For 14 point defects in crystals that contain iron, the maximum atomic spin moment and density of states near the Fermi level were calculated with r2SCAN using the unnamed code, and the results are given below. The calculations used crystal structures that had been relaxed beforehand with PBE.

| crystal | crystal structure | defect | max. spin moment of an atom (μB) | DOS within 0.4 eV of the Fermi level (states/eV per atom) |
|---|---|---|---|---|
| Mn3Fe3Si2 | R3m | Sb-doped, cell of 32 atoms | 2.733 | 0.862 |
| FePt | R-3m | Pt vacancy, cell of 31 atoms | 3.229 | 0.809 |
| Fe4CoNi3 | Cmmm | Ni vacancy (next to 2 Co, 8 Fe and 2 Ni), cell of 31 atoms | 2.985 | 0.756 |
| Fe2Ni5 | Immm | 20% Co | 3.024 | 0.712 |
| MnFe6Co | P4/mmm | Pd-doped, cell of 32 atoms | 2.979 | 0.698 |
| Fe3Ni2 | C2/m | O interstitial, cell of 31 atoms | 2.943 | 0.680 |
| Fe6Co5Ni | Pmmm | 20% Zn | 3.105 | 0.643 |
| AlFe2Co | P4/mmm | N interstitial, cell of 33 atoms | 2.724 | 0.620 |
| Fe7Co4Ni3 | P4/mmm | 14.3% Mn | 3.517 | 0.602 |
| FeB | Pnma | 6.25% Co | 2.086 | 0.576 |
| Fe3CoNi8 | Cmmm | Ni vacancy (site 1 of 3), cell of 23 atoms | 3.187 | 0.564 |
| FeGe | P6/mmm | C interstitial, cell of 37 atoms | 2.390 | 0.561 |
| FeSb3 | Im-3 | Fe-on-Sb antisite, cell of 32 atoms | 3.177 | 0.550 |
| FeCo | C2/m | Co vacancy (14-fold site), cell of 23 atoms | 3.041 | 0.493 |

No clear connection between the density of states near the Fermi level and the maximum atomic spin moment can be seen in this table. The Ni vacancy in Fe3CoNi8 and the C interstitial in FeGe have nearly the same density of states near the Fermi level (0.564 states/eV per atom and 0.561 states/eV per atom) but clearly different maximum atomic spin moments (3.187 μB and 2.390 μB).